Calculated net spin moment per atom, formation energy and volume per atom of crystals that contain europium

Calculations with PBEsol in the unnamed code were carried out for 15 crystals that contain europium, and the resulting net spin moment per atom, formation energy and volume per atom are tabulated below.

\begin{tabular}{lrrr}
\hline
crystal & net moment per atom (μB) & formation energy (eV/atom) & volume per atom (Å³) \\
\hline
SrEu (Cmmm) & 0.000 & 0.031 & 44.9 \\
Eu6InCd (P-6m2) & 5.547 & -0.239 & 31.1 \\
Eu3Zn6As5P (P31m) & 1.395 & -0.699 & 20.4 \\
EuAlPtGe2 (Imm2) & 1.353 & -0.794 & 19.4 \\
EuSi3 (Cu3Au type) & 0.000 & -0.294 & 17.2 \\
CsEuGa4H4 (P2/m) & 0.671 & -0.283 & 17.0 \\
Eu3Sb5O12 (I-43m) & 0.900 & -2.027 & 15.9 \\
EuGaO3 (C2/m) & 1.200 & -2.439 & 13.7 \\
KEuHfNbO6 (P4/nmm) & 0.684 & -2.974 & 13.2 \\
KEuHfNbO6 (P4\_2/mmc) & 0.695 & -2.981 & 13.2 \\
KEuHfWO6 (F-43m) & 0.687 & -2.770 & 12.9 \\
KEuHfMoO6 (F-43m) & 0.684 & -2.721 & 12.8 \\
NaEuHfWO6 (F-43m) & 0.686 & -2.736 & 12.7 \\
LiEuHfWO6 (F-43m) & 0.685 & -2.697 & 12.6 \\
KEuHfCrO6 (F-43m) & 0.800 & -2.646 & 12.0 \\
\hline
\end{tabular}

As a rule, though not without exceptions, the formation energy is higher for those crystals whose volume per atom is larger. Exceptions do occur. For KEuHfNbO6 (P4_2/mmc), a volume per atom of 13.2 Å³ is found together with a formation energy of -2.981 eV/atom, and for KEuHfCrO6, a volume per atom of 12.0 Å³ together with a formation energy of -2.646 eV/atom. Thus KEuHfNbO6 (P4_2/mmc) has the larger volume per atom, but its formation energy is lower. The series LiEuHfWO6 12.6 Å³, NaEuHfWO6 12.7 Å³, KEuHfWO6 12.9 Å³ may be considered. A single element is replaced by the next one down its group each time, and the volume per atom is found to increase at every step.